## Crystals of space group P-3m1 compared by mean nearest-neighbour distance, density and minimum direct gap

The rows hold 11 crystals of space group P-3m1. Their mean nearest-neighbour distance, density and minimum direct gap are calculated values, obtained with rSCAN in VASP. The mean atomic masses need no calculation. The formulas fix them.

| crystal | mean nearest-neighbour distance (Å) | density (g/cm³) | minimum direct gap (eV) | mean atomic mass (u) |
|---|---|---|---|---|
| Ba3Zr2TiO9 | 2.2064 | 6.2 | 3.2 | 52.42 |
| Sc2O3 | 2.1024 | 4.2 | 4.4 | 27.58 |
| SiGe | 2.3990 | 3.9 | 0.4 | 50.36 |
| Zr2TiO6 | 2.1124 | 5.8 | 2.4 | 36.26 |
| Sc2GaN3 | 2.1939 | 5.2 | 2.4 | 33.61 |
| Y2AlN3 | 2.2898 | 5.5 | 1.9 | 41.14 |
| Sc2AlN3 | 2.1610 | 4.3 | 2.3 | 26.49 |
| MgAl2C2 | 2.0954 | 3.0 | 3.4 | 20.46 |
| Sc2InN3 | 2.2623 | 5.8 | 2.5 | 41.13 |
| Ba3Zr2SnO9 | 2.2538 | 6.5 | 4.6 | 57.14 |
| AlGa2N3 | 2.0678 | 6.4 | 3.3 | 34.74 |

Sort the rows by mean atomic mass, and the mean nearest-neighbour distance mostly rises along with it. One exception is AlGa2N3. Its mean atomic mass is higher than that of Sc2AlN3, 34.74 u against 26.49 u. Yet its mean nearest-neighbour distance is smaller, 2.0678 Å against 2.1610 Å.

Going down a group gives Sc2AlN3 2.1610 Å, Sc2GaN3 2.1939 Å, Sc2InN3 2.2623 Å. The mean nearest-neighbour distance goes up every time. The largest mean nearest-neighbour distance belongs to SiGe (2.3990 Å), and the smallest mean nearest-neighbour distance to AlGa2N3 (2.0678 Å).